**Calculated substitution energy, density of states near the Fermi level, distance to the site's neighbours and change in volume per atom of vanadium-doped crystals that contain molybdenum**

The table lists the substitution energy, density of states near the Fermi level, distance to the site's neighbours and change in volume per atom of 9 vanadium-doped crystals that contain molybdenum, calculated with r2SCAN in VASP.

\begin{tabular}{lrrrrrr}
\hline
crystal & crystal structure & defect & substitution energy (eV) & DOS within 0.4 eV of the Fermi level (states/eV per atom) & mean distance to neighbours (Å) & change in volume (\%) \\
\hline
MoC & P6\_3/mmc & V-doped, cell of 32 atoms & 0.1 & 0.4 & 2.165 & -0.62 \\
WMo2C3 & P-6m2 & V-doped, cell of 24 atoms & 0.0 & 0.2 & 2.173 & -0.90 \\
W2MoSi4Ge2 & Fmm2 & V-doped, cell of 27 atoms & -0.3 & 0.2 & 2.612 & -0.57 \\
TaW2MoN4 & P-3m1 & V-doped, cell of 32 atoms & -0.5 & 0.4 & 2.155 & -1.13 \\
Mo & bcc & V-doped, cell of 32 atoms & -0.5 & 0.6 & 2.715 & -0.47 \\
TiMoC2 & R-3m & V-doped, cell of 28 atoms & -1.0 & 0.3 & 2.128 & -0.93 \\
TiMoN2 & P3m1 & V-doped, cell of 32 atoms & -1.2 & 0.5 & 2.155 & -0.75 \\
WMo3N4 & P-3m1 & V-doped, cell of 32 atoms & -2.2 & 0.4 & 2.178 & -0.85 \\
W2MoN3 & Cm & V-doped, cell of 36 atoms & -2.2 & 0.5 & 2.158 & -0.81 \\
\hline
\end{tabular}

The largest change in volume per atom belongs to V-doped Mo (-0.47 %), the smallest to V-doped TaW2MoN4 (-1.13 %). Crystals with a larger distance to the site's neighbours mostly have a larger change in volume per atom as well. V-doped WMo2C3 departs from this tendency: its distance to the site's neighbours is larger than that of V-doped TiMoN2 (2.173 Å against 2.155 Å), yet its change in volume per atom is smaller (-0.90 % against -0.75 %). Averaged over the 4 crystals that contain nitrogen, the change in volume per atom is -0.89 %, compared with -0.70 % for the rest. A close match in distance to the site's neighbours (2.165 Å for V-doped MoC, 2.155 Å for V-doped TaW2MoN4) comes with a clear difference in change in volume per atom (-0.62 % for V-doped MoC, -1.13 % for V-doped TaW2MoN4). The report treats the defects as neutral and takes the pure elements as the source and sink of exchanged atoms.